### Crystals of space group P1: computed lattice parameter b, effective electron mass, effective hole mass and band gap

The table lists the lattice parameter b, effective electron mass, effective hole mass and band gap of 9 crystals of space group P1, which we calculate with r2SCAN+rVV10 in the unnamed code.

```
crystal,b (Å),electron mass (mₑ),hole mass (mₑ),band gap (eV)
Y2TaNbO8,5.18,1.5,1.857,3.2
W3Te2S4,5.67,0.7,0.926,1.0
ScAl3Ga4O12,6.29,0.4,3.723,3.9
ScAlGa2O6,6.30,0.4,3.986,3.8
Sc3AlGa4O12,6.42,0.4,4.207,3.8
Zn2HgS3,6.81,0.2,0.571,1.1
Zn2HgSe3,7.13,0.2,0.480,0.6
Ge2SeS,7.42,0.3,0.976,1.2
Zn2HgTe3,7.64,0.1,0.341,0.5
```

ScAl3Ga4O12 gives the largest band gap, 3.9 eV. At the other end, Zn2HgTe3 gives 0.5 eV. Sorting by effective hole mass, we find that the band gap mostly rises along with it. A comparison of Sc3AlGa4O12 and ScAl3Ga4O12 runs against this tendency. Sc3AlGa4O12 has the larger effective hole mass of the two (4.207 mₑ against 3.723 mₑ), while its band gap (3.8 eV) is smaller than that of ScAl3Ga4O12 (3.9 eV). The band gap falls steadily through the series Zn2HgS3 1.1 eV, Zn2HgSe3 0.6 eV, Zn2HgTe3 0.5 eV, in which one element descends its group.